The unnamed code was used with r2SCAN+D3(BJ) to calculate the gap between filled and empty levels and maximum atomic spin moment of the 8 point defects in crystals that contain magnesium tabulated below. All structures were relaxed with r2SCAN in an earlier step, and were not relaxed again for these calculations.

```
crystal      crystal structure                                      defect  gap between filled and empty levels (eV)  max. spin moment of an atom (μB)
Mg3ZnO4                  Pm-3m                  Cu-doped, cell of 32 atoms                                      0.82                              0.69
MgZn5O6                     Cm                  Cu-doped, cell of 36 atoms                                      0.51                              0.66
Mg3AlGaO6                  R3m                Ga vacancy, cell of 43 atoms                                      0.00                              0.61
MgZnCdO3                  P3m1  Cd vacancy (site 1 of 2), cell of 35 atoms                                      0.00                              0.52
Mg2Al3GaO8                R-3m                Al vacancy, cell of 27 atoms                                      0.00                              0.49
Ba3MgTaNbO9               P3m1  Ba vacancy (site 3 of 3), cell of 29 atoms                                      0.00                              0.39
Mg2ZnSe2S                I-4m2                                      20% As                                      0.71                              0.33
NaMgAs                  P4/nmm           As interstitial, cell of 49 atoms                                      0.45                              0.16
```

Of the crystals in the table, 4 contain zinc. Their mean gap between filled and empty levels is 0.51 eV, whereas the others average 0.11 eV. The maximum atomic spin moment of a crystal here gives little indication of its gap between filled and empty levels.